Transverse speed of sound, density and Poisson's ratio for a set of crystals of two elements

This table records the transverse speed of sound, density and Poisson's ratio calculated for 13 crystals of two elements. Quantum ESPRESSO was used with PBEsol throughout.

```
crystal,structure,transverse speed of sound (km/s),density (g/cm³),Poisson's ratio
ScAl2,cubic Laves,4.897,3.09,0.1846
NbP,WC type,4.269,6.61,0.2488
Li3As,Fm-3m,3.493,2.83,0.1678
RhIr,P4/mmm,3.427,17.79,0.2477
PdP2,C2/c,3.312,5.68,0.2851
ScNi2,cubic Laves,3.229,6.83,0.3061
PdRh3,Cu3Au type,3.215,12.49,0.2950
ScNi,CsCl type,2.986,5.67,0.3161
RuTe2,Pnnm,2.905,8.67,0.2532
SiSn,P-6m2,2.864,4.54,0.2479
TaFe3,Cu3Au type,2.595,12.13,0.3447
Cu3N,ReO3 type,2.572,6.37,0.3593
SrCa3,Cu3Au type,1.928,2.00,0.2993
```

In most cases, a higher Poisson's ratio went with a lower transverse speed of sound. One counterexample was ScNi2, whose Poisson's ratio of 0.3061 was higher than that of SiSn, at 0.2479. Its transverse speed of sound, 3.229 km/s, was nevertheless higher than the 2.864 km/s found for SiSn. The transverse speed of sound ranged from 1.928 km/s for SrCa3 to 4.897 km/s for ScAl2.